### Elastic constant C44, longitudinal speed of sound and Young's modulus across crystals of space group R-3m

The elastic constant C44, longitudinal speed of sound and Young's modulus below were calculated for 7 crystals of space group R-3m with rigid-ion Morse, using LAMMPS.

| crystal | C44 (GPa) | longitudinal speed of sound (km/s) | Young's modulus (GPa) |
|---|---|---|---|
| Zr4TiO10 | 223 | 8.96 | 358 |
| NiO | 115 | 7.18 | 290 |
| Mg5Zn2O7 | 101 | 8.25 | 260 |
| Mg3ZnSi2O8 | 96 | 8.96 | 255 |
| Mg3ZnGe2O8 | 79 | 7.80 | 222 |
| Mg2ScAl3O8 | 72 | 9.19 | 208 |
| Mg3ZnSn2O8 | 44 | 6.45 | 133 |

Without exception, the crystals follow the same order in Young's modulus as in elastic constant C44. With one element replaced by the next in its group, the elastic constant C44 goes down each time: Mg3ZnSi2O8 96 GPa, Mg3ZnGe2O8 79 GPa, Mg3ZnSn2O8 44 GPa. Of all entries, Zr4TiO10 has the highest elastic constant C44 (223 GPa) and Mg3ZnSn2O8 the lowest elastic constant C44 (44 GPa). Mean elastic constant C44: 80 GPa for the 4 crystals that contain zinc, 137 GPa for the others.